Calculated values of formation energy, transverse speed of sound and mean nearest-neighbour distance for 7 crystals that contain titanium are given below. All runs used r2SCAN in the unnamed code.

```
crystal	structure	formation energy (eV/atom)	transverse speed of sound (km/s)	mean nearest-neighbour distance (Å)
TiMo3	Cmmm	-0.06	3.30	2.7077
TiB2	P6/mmm	-1.12	7.71	1.9562
Ti2TaW	Heusler	0.13	1.63	2.7807
TiAl2Mo3C2	P3m1	-0.40	4.44	2.2699
HfTiSi2Ge2	F222	-0.42	3.69	2.6298
Hf2TiCN2	P3m1	-1.66	4.07	2.2080
TiTaAl2	Pmmm	-0.37	3.33	2.8153
```

TiB2 came out with the highest transverse speed of sound (7.71 km/s), while Ti2TaW had the lowest transverse speed of sound (1.63 km/s). The table showed a tendency for the transverse speed of sound to be lower in crystals whose mean nearest-neighbour distance was larger. TiAl2Mo3C2 and Hf2TiCN2 were one exception. Although TiAl2Mo3C2 had the larger mean nearest-neighbour distance (2.2699 Å, against 2.2080 Å for Hf2TiCN2), its transverse speed of sound of 4.44 km/s was higher than the 4.07 km/s of Hf2TiCN2.